Listed here are 12 crystals of two elements with their formation energy and volume per atom, calculated with PET-MAD-S 1.6+D3(BJ) in UPET 0.3.1.

| crystal | structure | formation energy (eV/atom) | volume per atom (Å³) |
|---|---|---|---|
| SnF4 | I4/mmm | −2.65 | 12.989 |
| InS | P6_3/mmc | −0.77 | 26.349 |
| MgSe | wurtzite | −1.47 | 25.937 |
| ZnS | NiAs type | −0.76 | 16.112 |
| BaS | NiAs type | −2.44 | 32.683 |
| BaS | P6_3/mmc | −2.39 | 39.138 |
| KF | rock salt | −3.02 | 18.479 |
| ZrS2 | CdI2 type | −1.90 | 22.721 |
| GaN | zinc blende | −0.72 | 11.271 |
| TiSe5 | Cmcm | −0.66 | 24.193 |
| SiS2 | Ibam | −0.83 | 24.643 |
| InSb | zinc blende | −0.21 | 34.423 |

Of all entries, InSb has the highest formation energy (−0.21 eV/atom). KF has the lowest (−3.02 eV/atom). We find no clear link between the formation energy and the volume per atom here.